# A table of crystals that contain magnesium with their formation energy, effective hole mass and volume per atom

Here we collect 16 crystals that contain magnesium together with their formation energy, effective hole mass and volume per atom. Every value was calculated with LDA, using CP2K.

```
crystal      structure  formation energy (eV/atom)  hole mass (mₑ)  volume per atom (Å³)
Mg2TiSnO6           R3                      -2.732            1.57                10.530
Mg2SiGeN4           Pc                      -1.197            1.42                10.969
Mg2SiSnN4         Ama2                      -0.949            1.12                11.978
MgZn2CdO4         Amm2                      -1.721            0.45                13.137
MgSn3O4           Amm2                      -1.618            0.74                16.724
MgSnO2            P4mm                      -1.824            1.73                16.871
MgZnGaAgS4         I-4                      -0.899            0.48                20.491
MgAl2Se2S2        R-3m                      -1.145            1.05                21.844
MgCuAgSiSe4        I-4                      -0.474            0.24                22.625
MgZn3Se4          P3m1                      -0.789            0.27                22.772
Mg2SiGeAs4         I-4                      -0.268            0.20                23.444
MgCdSn2P4          I-4                      -0.175            0.20                24.299
Mg4TeS3           Amm2                      -1.232            0.45                24.846
MgZn2Cd3Te6       P31m                      -0.447            0.22                31.338
Mg6Te5Se          P3m1                      -0.866            0.41                31.806
CsKMgSe2         P-4m2                      -0.829            1.25                32.745
```

As a rule of thumb, a larger effective hole mass goes with a lower formation energy in this table, with some exceptions. CsKMgSe2 and MgZn2CdO4 go against the tendency. Although the effective hole mass of CsKMgSe2 is larger (1.25 mₑ versus 0.45 mₑ), its formation energy is higher than that of MgZn2CdO4 (-0.829 eV/atom versus -1.721 eV/atom). A further exception is found for Mg2SiSnN4 and Mg4TeS3. The effective hole mass of Mg2SiSnN4 is larger (1.12 mₑ against 0.45 mₑ), but its formation energy of -0.949 eV/atom is higher than the -1.232 eV/atom of Mg4TeS3. Averaged over the 3 crystals that contain cadmium, the effective hole mass is 0.29 mₑ, compared with 0.84 mₑ for the remaining crystals.